Mean nearest-neighbour distance and density of crystals of space group R-3

Values of mean nearest-neighbour distance and density for 16 crystals of space group R-3 follow. They were calculated with SevenNet-0 in SevenNet 0.13.0. Mean atomic masses follow from the formulas, not from the calculations.

| crystal | mean nearest-neighbour distance (Å) | density (g/cm³) | mean atomic mass (u) |
|---|---|---|---|
| Mo6PbS8 | 2.45 | 6.0 | 69.3 |
| YCu3S3 | 2.38 | 5.1 | 53.7 |
| ScIn3O6 | 2.13 | 6.2 | 48.5 |
| KAuC2N2 | 1.60 | 3.3 | 48.0 |
| Li2TaNbS6 | 2.46 | 4.2 | 48.0 |
| ZrCuO3 | 2.06 | 5.7 | 40.6 |
| LiAuF6 | 1.97 | 4.9 | 39.7 |
| ZrMnO3 | 2.09 | 5.0 | 38.8 |
| LaYAl2O6 | 2.01 | 5.8 | 37.8 |
| MnGeO3 | 1.95 | 5.3 | 35.1 |
| NaNbO3 | 2.01 | 4.0 | 32.8 |
| TiCoO3 | 1.92 | 4.9 | 31.0 |
| VInB2O6 | 1.54 | 4.6 | 28.3 |
| CaSnB2O6 | 1.56 | 4.0 | 27.6 |
| NaAsF6 | 1.84 | 3.0 | 26.5 |
| Li8SnO6 | 1.95 | 3.3 | 18.0 |

Mean atomic mass and mean nearest-neighbour distance tend to rise together. The trend does not hold for KAuC2N2 and NaNbO3. KAuC2N2 has the higher mean atomic mass, 48.0 u against 32.8 u, but its mean nearest-neighbour distance is smaller, 1.60 Å against 2.01 Å. The mean nearest-neighbour distance ranges from 1.54 Å for VInB2O6 to 2.46 Å for Li2TaNbS6. The mean atomic mass hardly separates ScIn3O6 (48.5 u) from KAuC2N2 (48.0 u), while the mean nearest-neighbour distance does, at 2.13 Å and 1.60 Å.